### Results for films that contain sulfur: mean nearest-neighbour distance and surface energy

This table contains mean nearest-neighbour distance and surface energy of 11 films that contain sulfur, computed at the PET-OMat-S+D3(BJ) level with UPET.

```json
[
  {"crystal": "ZnCd2SeS2(100)", "crystal structure": "Imm2", "film": "6.1 Å", "mean nearest-neighbour distance (Å)": 2.397, "surface energy (J/m²)": 0.57},
  {"crystal": "Mg3HgTe2S2(11-20)", "crystal structure": "P3m1", "film": "6.5 Å", "mean nearest-neighbour distance (Å)": 2.519, "surface energy (J/m²)": 0.43},
  {"crystal": "CdS(110)", "crystal structure": "zinc blende", "film": "10.5 Å", "mean nearest-neighbour distance (Å)": 2.505, "surface energy (J/m²)": 0.56},
  {"crystal": "Zn5Te2SeS2(010)", "crystal structure": "Imm2", "film": "6.2 Å", "mean nearest-neighbour distance (Å)": 2.419, "surface energy (J/m²)": 0.54},
  {"crystal": "Ag2S(100)", "crystal structure": "Cmcm", "film": "4.6 Å", "mean nearest-neighbour distance (Å)": 2.396, "surface energy (J/m²)": 0.56},
  {"crystal": "Zn4SeS3(11-20)", "crystal structure": "P3m1", "film": "3.8 Å", "mean nearest-neighbour distance (Å)": 2.283, "surface energy (J/m²)": 0.51},
  {"crystal": "AgAuS(100)", "crystal structure": "Cmcm", "film": "8.9 Å", "mean nearest-neighbour distance (Å)": 2.428, "surface energy (J/m²)": 0.38},
  {"crystal": "Li2ScBiS4(010)", "crystal structure": "C2/m", "film": "3.8 Å", "mean nearest-neighbour distance (Å)": 2.401, "surface energy (J/m²)": 0.66},
  {"crystal": "CaZrS3(010)", "crystal structure": "Pnma", "film": "5.5 Å", "mean nearest-neighbour distance (Å)": 2.468, "surface energy (J/m²)": 1.13},
  {"crystal": "ZnHg2SeS2(11-20)", "crystal structure": "P3m1", "film": "4.2 Å", "mean nearest-neighbour distance (Å)": 2.410, "surface energy (J/m²)": 0.30},
  {"crystal": "CdZnS2(11-20)", "crystal structure": "P3m1", "film": "9.8 Å", "mean nearest-neighbour distance (Å)": 2.380, "surface energy (J/m²)": 0.49}
]
```

The surface energy ranges from 0.30 J/m² for ZnHg2SeS2(11-20) to 1.13 J/m² for CaZrS3(010). No clear relation between the surface energy and the mean nearest-neighbour distance is seen in this table.